**A computational survey of density of states near the Fermi level and work function in films with (0001) faces**

Calculated values of the density of states near the Fermi level and work function are presented for 8 films with (0001) faces. The calculations were carried out with VASP at the PBE level. The geometries used here were obtained from earlier relaxations with PBEsol.

| crystal | crystal structure | film | DOS within 0.2 eV of the Fermi level (states/eV per atom) | work function (eV) |
|---|---|---|---|---|
| Zn(0001) | hcp | 11.6 Å | 0.189 | 4.15 |
| Ta5Ge6As4(0001) | – | 11 Å, As at the surface | 0.315 | 4.28 |
| Ni3S2(0001) | R32 | 9.3 Å | 0.869 | 5.25 |
| NbSi2(0001) | P6_422 | 6.6 Å | 0.896 | 4.06 |
| GaRu3(0001) | P6_3/mmc | 10.8 Å | 1.318 | 4.73 |
| Ti3Sn(0001) | P6_3/mmc | 9.4 Å | 1.482 | 4.31 |
| TiTa2(0001) | P-3m1 | 14.1 Å | 1.667 | 3.85 |
| Ti3In(0001) | P6_3/mmc | 4.7 Å | 2.184 | 4.25 |

The density of states near the Fermi level is highest for Ti3In(0001), at 2.184 states/eV per atom, and lowest for Zn(0001), at 0.189 states/eV per atom. For the crystals listed, knowledge of the density of states near the Fermi level gives little indication of the work function. The 3 crystals that contain titanium have a mean density of states near the Fermi level of 1.778 states/eV per atom, compared with 0.717 states/eV per atom for the remainder.